All 8 crystals that contain titanium in the table were run through the unnamed plane-wave code with r2SCAN to obtain their transverse speed of sound, c-axis phonon-limited resistivity at 300 K and electron–phonon coupling constant.

\begin{tabular}{lrrrr}
\hline
crystal & structure & transverse speed of sound (km/s) & c-axis phonon-limited resistivity at 300 K (μΩ cm) & electron–phonon coupling λ \\
\hline
TiAlCu2 & P4mm & 2.831 & 18.8 & 0.4 \\
Ti2AlB & P6\_3/mmc & 4.696 & 96.0 & 0.5 \\
HfTiCO & P4/mmm & 4.029 & 30.2 & 0.8 \\
TiTaAl2 & P4/mmm & 3.312 & 16.0 & 0.3 \\
ScTiN2 & P4/mmm & 6.270 & 15.2 & 0.6 \\
TiGa & P4/mmm & 3.547 & 27.0 & 0.3 \\
HfTiCN & P3m1 & 3.941 & 23.8 & 0.6 \\
TiAlAg2 & P4mm & 2.551 & 18.9 & 0.3 \\
\hline
\end{tabular}

Range of transverse speed of sound: from 2.551 km/s for TiAlAg2 up to 6.270 km/s for ScTiN2. Set side by side, transverse speed of sound and electron–phonon coupling constant mostly move in the same direction, a higher transverse speed of sound going with a larger electron–phonon coupling constant. Not every pair follows the tendency. The transverse speed of sound of TiGa is higher than that of TiAlCu2 (3.547 km/s versus 2.831 km/s), while its electron–phonon coupling constant of 0.3 is smaller than the 0.4 of TiAlCu2.